**Density, density of states near the Fermi level and mean nearest-neighbour distance in crystals that contain titanium**

Using VASP 6.6.1 and the LDA method, we computed the density, density of states near the Fermi level and mean nearest-neighbour distance for 8 crystals that contain titanium, and the table gathers them in one place. The mean atomic mass was not computed in the calculations but derived from the formula.

```
crystal,density (g/cm³),DOS within 0.2 eV of the Fermi level (states/eV per atom),mean atomic mass (u),mean nearest-neighbour distance (Å)
TiH2O (P4/mmm),2.3,0.05,16.47,1.816
Ti2CN (Pnnm),5.4,0.45,30.44,2.101
TiNbC2 (P6_3mc),5.6,0.48,41.20,2.071
Ti2V2SiGe (P4mm),5.9,0.55,49.72,2.518
Ti3TaSi4 (Pmmm),6.4,0.56,54.61,2.570
TiAl (WC type),3.9,1.23,37.42,2.814
Ti3Ir (Pm-3n),9.4,1.36,83.96,2.529
TiMo (Cmme),7.8,1.39,71.91,2.625
```

The density of states near the Fermi level ranges from 0.05 states/eV per atom for TiH2O up to 1.39 states/eV per atom for TiMo. There is a general tendency in the table for a larger mean nearest-neighbour distance to go along with a higher density of states near the Fermi level. Compare Ti2CN and TiNbC2: the mean nearest-neighbour distance is larger for Ti2CN (2.101 Å, against 2.071 Å), while the density of states near the Fermi level is lower (0.45 states/eV per atom, against 0.48 states/eV per atom). The crystals Ti2V2SiGe and Ti3Ir have nearly the same mean nearest-neighbour distance, 2.518 Å and 2.529 Å, yet their density of states near the Fermi level differs clearly: 0.55 states/eV per atom against 1.36 states/eV per atom.